Calculated values of formation energy, density and volume per atom for crystals of space group Cmmm

The table collects the calculated formation energy, density and volume per atom of 12 crystals of space group Cmmm, obtained with MACE-MPA-0 as implemented in MACE.

```
crystal     formation energy (eV/atom)  density (g/cm³)  volume per atom (Å³)
Ba2CaZr3O9                     -3.3261            5.378                 15.07
Ba2Cu3O5                       -1.5315            5.828                 15.54
GaAlN2                         -0.9577            4.445                 11.65
TiSi                           -0.5425            4.369                 14.43
Pb6Te4SeS                      -0.4425            7.750                 33.29
Ni3IrSi8                       -0.3905            5.863                 14.00
Ga3Ni5                         -0.3724            8.743                 11.93
In3Ni2Cu                       -0.1316            8.039                 18.09
MnNi5                          -0.0726            8.563                 11.26
TaWGe4                         -0.0684           11.404                 15.90
ZnFe5                           0.0392            7.859                 12.14
AgW3                            0.3256           16.777                 16.32
```

The highest density in the table is found for AgW3 (16.777 g/cm³), and the lowest density for TiSi (4.369 g/cm³). A broad positive relation between density and formation energy is seen: the crystals with a higher density mostly show a higher formation energy. An exception to this tendency is provided by Ga3Ni5 and ZnFe5: Ga3Ni5 has the higher density of the two (8.743 g/cm³ against 7.859 g/cm³), yet its formation energy (-0.3724 eV/atom) is lower than that of ZnFe5 (0.0392 eV/atom).